Calculations with LDA in SIESTA supply the band gaps of the 11 crystals of space group Cm that contain tellurium gathered in the following table. Prior to the calculations, rev-vdW-DF2 was used to relax the crystal structures. The mean atomic mass is given by the chemical formula alone and was not calculated.

```
crystal	mean atomic mass (u)	band gap (eV)
GaBi2SbTe6	138	0.00
Ge2Bi3SbTe8	137	0.30
GeBiSbTe4	131	0.30
Ge2BiSb3Te8	124	0.26
TiWMo2Te8	120	0.00
GeSb2Te4	118	0.25
WMoTe2Se2	115	0.74
TiMoSnTe6	114	0.00
Sb4Te3S3	97	0.52
As4Te3S3	78	0.32
Sc4Te3S3	66	0.23
```

Here the band gap and the mean atomic mass appear to vary independently of each other.

As a rule, LDA gives band gaps that are smaller than measured ones. Whether every one of these crystals can be made is not something these calculations reveal, and some exist only on paper.